### Calculated lattice parameter a, minimum direct gap and minimum optical phonon frequency of crystals of space group Pnma that contain fluorine

We report here the lattice parameter a, minimum direct gap and minimum optical phonon frequency of 6 crystals of space group Pnma that contain fluorine. Each value comes from a PBE calculation run in the unnamed code.

\begin{tabular}{lrrr}
\hline
crystal & a (Å) & minimum direct gap (eV) & min. optical phonon at Γ (cm⁻¹) \\
\hline
CaF2 & 6.0069 & 7.5 & 81.64 \\
LaF3 & 6.9980 & 6.2 & 76.08 \\
SrF2 & 6.3772 & 7.0 & 51.37 \\
CdF2 & 5.8620 & 2.9 & 47.48 \\
BaF2 & 6.7911 & 7.0 & 35.14 \\
PbF2 & 6.5804 & 4.6 & 24.48 \\
\hline
\end{tabular}

Comparing the lattice parameter a with the minimum optical phonon frequency across the table reveals no consistent pattern.